Calculated volume per atom, electron–phonon coupling constant and c-axis phonon-limited resistivity at 300 K of crystals that contain copper

In the table that follows, each of 7 crystals that contain copper is listed with its volume per atom, electron–phonon coupling constant and c-axis phonon-limited resistivity at 300 K, as calculated in the unnamed code with PBEsol.

| crystal | volume per atom (Å³) | electron–phonon coupling λ | c-axis phonon-limited resistivity at 300 K (μΩ cm) |
|---|---|---|---|
| NiCu3 (P6_3/mmc) | 11.04 | 0.11 | 3 |
| Cu2Rh (CdI2 type) | 12.25 | 0.26 | 8 |
| AlNiCu (P3m1) | 11.96 | 0.22 | 6 |
| Nb3AlCu2 (P4/mmm) | 15.11 | 0.43 | 73 |
| Cu6PtRh (P-6m2) | 12.16 | 0.16 | 10 |
| In4NiCu (P4/mmm) | 19.71 | 0.26 | 6 |
| Al2CuAg (P3m1) | 14.97 | 0.43 | 11 |

Of all the crystals in the table, In4NiCu has the largest volume per atom, 19.71 Å³, and NiCu3 the smallest, 11.04 Å³. If we order the crystals by volume per atom, the electron–phonon coupling constant mostly increases along the list, so a larger volume per atom tends to come with a larger electron–phonon coupling constant. One exception is In4NiCu compared with Al2CuAg. Its volume per atom of 19.71 Å³ exceeds the 14.97 Å³ of Al2CuAg, while its electron–phonon coupling constant of 0.26 is smaller than the 0.43 of Al2CuAg.